The volume per atom and elastic constant C11 given below for 9 crystals of two elements were obtained from optB88-vdW calculations performed with CP2K.

| crystal | structure | volume per atom (Å³) | C11 (GPa) |
|---|---|---|---|
| AuI | P4_2/ncm | 33.142 | 30 |
| LaAg | CsCl type | 28.304 | 62 |
| SnS2 | CdI2 type | 23.499 | 117 |
| WTe2 | R3m | 27.070 | 124 |
| ZnNi | CsCl type | 12.127 | 138 |
| NbP | I4_1md | 16.205 | 325 |
| BP | zinc blende | 11.820 | 340 |
| SrB6 | Pm-3m | 10.464 | 414 |
| NbMo3 | P4/mmm | 16.462 | 425 |

As a rule, though not in every case, the volume per atom is smaller for crystals whose elastic constant C11 is higher. A comparison of NbMo3 and ZnNi runs against this tendency. NbMo3 has the higher elastic constant C11 of the two (425 GPa against 138 GPa), while its volume per atom (16.462 Å³) is larger than that of ZnNi (12.127 Å³). AuI shows the largest volume per atom of all entries, 33.142 Å³. At the other end of the range lies SrB6, with 10.464 Å³.